Density of states near the Fermi level and substitution energy of point defects in crystals that contain sulfur

Listed here are 9 point defects in crystals that contain sulfur together with their density of states near the Fermi level and substitution energy, each obtained from a PBEsol calculation in GPAW.

\begin{tabular}{lrrrr}
\hline
crystal & crystal structure & defect & DOS within 0.4 eV of the Fermi level (states/eV per atom) & substitution energy (eV) \\
\hline
ScBS3 & I-4m2 & Ge-doped, cell of 25 atoms & 0.11 & -1.14 \\
CuAsS & Pnma & Ge-doped, cell of 24 atoms & 0.19 & -0.27 \\
Re4As6S3 & R3m & Nb-doped, cell of 26 atoms & 0.28 & -0.19 \\
PtTeS & P3m1 & Bi-doped, cell of 27 atoms & 0.27 & -0.03 \\
TaS2 & – & Se-doped, sheet, cell of 36 atoms & 0.44 & 0.44 \\
Co2NiS4 & spinel & Pt-doped, cell of 28 atoms & 0.51 & 0.66 \\
CoS2 & Pa-3 & Cl-doped, cell of 24 atoms & 0.57 & 0.71 \\
YS & rock salt & Cl-doped, cell of 32 atoms & 0.46 & 1.53 \\
NbS2 & – & Bi-doped, sheet, cell of 36 atoms & 0.40 & 3.61 \\
\hline
\end{tabular}

In general, the substitution energy tends to be higher where the density of states near the Fermi level is higher, though not in every case. Pt-doped Co2NiS4 goes against this trend. Its density of states near the Fermi level is higher than that of Bi-doped NbS2, 0.51 states/eV per atom against 0.40 states/eV per atom. Yet its substitution energy is lower, 0.66 eV against 3.61 eV. Bi-doped NbS2 shows the highest substitution energy in the table (3.61 eV), while the lowest belongs to Ge-doped ScBS3 (−1.14 eV). The energies listed are for neutral defects, where atoms are exchanged with the pure elements.